**Calculated minimum direct gap, mean nearest-neighbour distance and ionisation energy of films with (100) faces**

The following table contains the minimum direct gap, mean nearest-neighbour distance and ionisation energy of 19 films with (100) faces. These values were obtained by calculation with LDA, run in CP2K.

| crystal | crystal structure | film | minimum direct gap (eV) | mean nearest-neighbour distance (Å) | ionisation energy (eV) |
|---|---|---|---|---|---|
| RbC2N3(100) | – | 9 Å, N at the surface | 4.34 | 1.4768 | 6.50 |
| BSbO4(100) | I-4 | 12.0 Å | 2.44 | 1.5249 | 6.72 |
| B3AsN2(100) | Imm2 | 4.3 Å | 0.52 | 1.5921 | 5.90 |
| HgSO4(100) | Pmn2_1 | 13.1 Å | 1.92 | 1.6105 | 7.79 |
| SiO2(100) | rutile | 12.7 Å | 4.86 | 1.7333 | 9.02 |
| TiSiO4(100) | Cmmm | 15.6 Å | 0.84 | 1.7790 | 7.82 |
| TiO2(100) | Pbcn | 9.1 Å | 2.40 | 1.8286 | 8.05 |
| MgZnGe3O8(100) | – | 10 Å, Zn at the surface | 3.23 | 1.8742 | 7.24 |
| LaAlO3(100) | I4/mcm | 5.4 Å | 3.82 | 1.9260 | 6.12 |
| KLaTi2O6(100) | I-42m | 8.2 Å | 2.34 | 1.9799 | 6.50 |
| ZrO2(100) | P4_2/nmc | 7.2 Å | 3.39 | 1.9981 | 6.17 |
| GaIn2N3(100) | Cmc2_1 | 15.6 Å | 0.52 | 1.9983 | 5.52 |
| Bi2SO2(100) | I4/mmm | 3.8 Å | 1.43 | 2.2521 | 5.25 |
| Al3AsP2(100) | Pmn2_1 | 3.9 Å | 2.32 | 2.2946 | 6.06 |
| Sc2GeS4(100) | I-4m2 | 5.2 Å | 1.67 | 2.4057 | 5.12 |
| ZnCd4Se2S3(100) | Imm2 | 8.2 Å | 1.61 | 2.4156 | 5.97 |
| GaInSeS(100) | Pmn2_1 | 3.9 Å | 1.27 | 2.4483 | 5.62 |
| In3SbAsP(100) | Imm2 | 8.6 Å | 0.61 | 2.5961 | 4.81 |
| Sn2SeS(100) | Pmn2_1 | 4.1 Å | 0.93 | 2.6359 | 5.03 |

- The highest ionisation energy in the table was that of SiO2(100) (9.02 eV), and the lowest was that of In3SbAsP(100) (4.81 eV).
- The table showed a tendency for the ionisation energy to be lower in crystals where the mean nearest-neighbour distance was larger.
- One exception was TiO2(100), whose mean nearest-neighbour distance of 1.8286 Å was larger than the 1.4768 Å of RbC2N3(100), while its ionisation energy, 8.05 eV, was higher than that of RbC2N3(100), 6.50 eV.
- Another such case was found for KLaTi2O6(100) and B3AsN2(100). Of the two, KLaTi2O6(100) had the larger mean nearest-neighbour distance, at 1.9799 Å compared with 1.5921 Å for B3AsN2(100), but its ionisation energy was higher, at 6.50 eV against 5.90 eV.
- Although their mean nearest-neighbour distance was almost identical, 1.5921 Å for B3AsN2(100) and 1.6105 Å for HgSO4(100), the two differed clearly in ionisation energy, with 5.90 eV against 7.79 eV.